## Films with (11-20) faces compared by mean nearest-neighbour distance, electron affinity and ionisation energy

For 7 films with (11-20) faces, the table gives mean nearest-neighbour distance, electron affinity and ionisation energy as calculated with LDA in the unnamed code.

| crystal | crystal structure | film | mean nearest-neighbour distance (Å) | electron affinity (eV) | ionisation energy (eV) |
|---|---|---|---|---|---|
| Si3GeSnC3(11-20) | P3m1 | 8.3 Å | 1.93 | 4.5 | 4.7 |
| Al2InBSb4(11-20) | R3m | 10.5 Å | 2.50 | 4.4 | 4.7 |
| AlGaBiAs(11-20) | R3m | 12.6 Å | 2.51 | 4.3 | 4.6 |
| InCuPI(11-20) | R3m | 18.6 Å | 2.35 | 4.3 | 5.1 |
| GaSb(11-20) | wurtzite | 8.5 Å | 2.60 | 4.1 | 5.0 |
| Zn2AsBr(11-20) | R3m | 4.0 Å | 2.34 | 3.6 | 5.9 |
| NaNbO3(11-20) | R3c | 5.4 Å | 1.95 | 2.5 | 5.9 |

On the whole, the crystals with a larger electron affinity are those with a lower ionisation energy, with some exceptions. Against the trend, the ionisation energy of Si3GeSnC3(11-20) (4.7 eV) is higher than that of AlGaBiAs(11-20) (4.6 eV), even though the electron affinity of Si3GeSnC3(11-20) is larger, 4.5 eV against 4.3 eV. With 4.5 eV, Si3GeSnC3(11-20) has the largest electron affinity in the table, while NaNbO3(11-20) has the smallest, 2.5 eV.